**Crystals that contain hafnium: transverse speed of sound, longitudinal speed of sound and Young's modulus**

Calculated values of transverse speed of sound, longitudinal speed of sound and Young's modulus are tabulated for 10 crystals that contain hafnium. The method is PET-MAD-S 1.6 and the program UPET. Bear in mind that some of these crystals exist only on paper, and calculations like these cannot tell whether all of them can be made.

| crystal | structure | transverse speed of sound (km/s) | longitudinal speed of sound (km/s) | Young's modulus (GPa) |
|---|---|---|---|---|
| ZrHf2AsC | R3m | 2.52 | 4.56 | 161.79 |
| Hf3W2C5 | I-4m2 | 2.47 | 5.06 | 180.75 |
| Hf3Ge3N8 | Imm2 | 3.26 | 5.93 | 236.94 |
| HfMoP2 | Imm2 | 3.43 | 5.79 | 252.30 |
| HfRhSi | P-62m | 3.01 | 5.33 | 252.97 |
| Hf4TaN5 | I4/mmm | 2.80 | 5.24 | 285.65 |
| Hf2Ti3Mo3N8 | Pm | 3.62 | 6.89 | 308.87 |
| HfNbN2 | P6_3/mmc | 3.42 | 6.17 | 332.38 |
| HfTi4NbC6 | P3m1 | 5.11 | 8.40 | 433.03 |
| HfNbMo2N4 | P2/m | 4.23 | 7.17 | 445.80 |

The extremes of transverse speed of sound are HfTi4NbC6 with 5.11 km/s and Hf3W2C5 with 2.47 km/s. There is a general tendency for the longitudinal speed of sound to increase with the transverse speed of sound.

Compare ZrHf2AsC with Hf3W2C5: the transverse speed of sound is 2.52 km/s and 2.47 km/s respectively, so ZrHf2AsC has the higher transverse speed of sound, yet its longitudinal speed of sound is lower (4.56 km/s against 5.06 km/s). Crystals that contain niobium (3 of them) have an average transverse speed of sound of 4.25 km/s, and the others one of 3.02 km/s.